# Results for crystals that contain tantalum: Fermi velocity and mean nearest-neighbour distance

I used Quantum ESPRESSO with AM05 to calculate the Fermi velocity and mean nearest-neighbour distance for 10 crystals that contain tantalum. The table gives the values I obtained. The mean atomic mass in the table is not a result of my calculations. It follows directly from the formula of each crystal.

| crystal | mean atomic mass (u) | mean Fermi velocity (×10⁵ m/s) | mean nearest-neighbour distance (Å) |
|---|---|---|---|
| TaRu (CsCl type) | 141.01 | 3.50 | 2.7180 |
| TaNbRu2 (P4/mmm) | 119.00 | 4.14 | 2.6927 |
| TaN (NiAs type) | 97.48 | 4.48 | 2.1945 |
| HfTaN2 (P-3m1) | 96.86 | 5.00 | 2.2342 |
| TaC (rock salt) | 96.48 | 9.66 | 2.2186 |
| TaMoAsC (P3m1) | 90.96 | 3.22 | 2.3118 |
| TaMoCS (P3m1) | 80.24 | 5.25 | 2.2829 |
| TaMoCO (P3m1) | 76.23 | 3.86 | 2.1636 |
| TaNbN2 (P-3m1) | 75.47 | 4.47 | 2.2114 |
| TiTaN2 (P4/mmm) | 64.21 | 8.18 | 2.1412 |

In general I found that a higher mean atomic mass goes together with a larger mean nearest-neighbour distance, but not in every case. For TaN and TaMoCS, the relation is reversed. The mean atomic mass of TaN is higher (97.48 u against 80.24 u), but its mean nearest-neighbour distance is smaller (2.1945 Å against 2.2829 Å). Of all the crystals in the table, TaRu has the largest mean nearest-neighbour distance (2.7180 Å) and TiTaN2 the smallest (2.1412 Å).